Here we collect 16 films that contain molybdenum. For each, the density of states near the Fermi level and work function were calculated with r2SCAN, using VASP 6.6.1. The crystal structures were not relaxed with the same method. That step had already been done with PBEsol.

| crystal | crystal structure | film | DOS within 0.2 eV of the Fermi level (states/eV per atom) | work function (eV) |
|---|---|---|---|---|
| Nb2WMo2(0001) | R-3m | 4.6 Å | 1.1 | 3.5 |
| NbMo(100) | P2/m | 3.7 Å | 1.1 | 3.8 |
| NbMo2(100) | Fmmm | 7.9 Å | 0.9 | 4.0 |
| HfMoN2(11-20) | P-6m2 | 6.0 Å | 0.8 | 4.0 |
| TaWMo(100) | Fmm2 | 6.4 Å | 1.2 | 4.0 |
| Al5Mo(10-10) | P6_322 | 8.5 Å | 0.5 | 4.1 |
| WMo(001) | – | 10 Å, W at the surface | 0.6 | 4.2 |
| NbWMo(11-20) | P3m1 | 4.5 Å | 1.0 | 4.4 |
| W2MoN3(11-20) | P-6m2 | 8.5 Å | 0.4 | 4.5 |
| WMoSi4(001) | I4_1/amd | 3.9 Å | 1.1 | 4.5 |
| NbW2MoSi8(010) | Cmmm | 11.9 Å | 0.4 | 4.5 |
| Mo5Ge2C3(11-20) | – | 7 Å, Ge at the surface | 0.6 | 4.7 |
| Ni3Mo(100) | Pmmn | 4.2 Å | 0.8 | 5.1 |
| Ta2MoB6(11-20) | – | 9 Å, Mo at the surface | 0.4 | 5.3 |
| WMoO4(010) | Cmmm | 14.0 Å | 0.3 | 5.3 |
| MoSi2C3(010) | Imm2 | 4.8 Å | 0.1 | 5.4 |

There is a general tendency for the work function to be smaller in crystals whose density of states near the Fermi level is higher. Compare WMoSi4(001) with HfMoN2(11-20). Although the density of states near the Fermi level of WMoSi4(001) (1.1 states/eV per atom) is higher than that of HfMoN2(11-20) (0.8 states/eV per atom), the work function of WMoSi4(001) (4.5 eV) is larger than that of HfMoN2(11-20) (4.0 eV).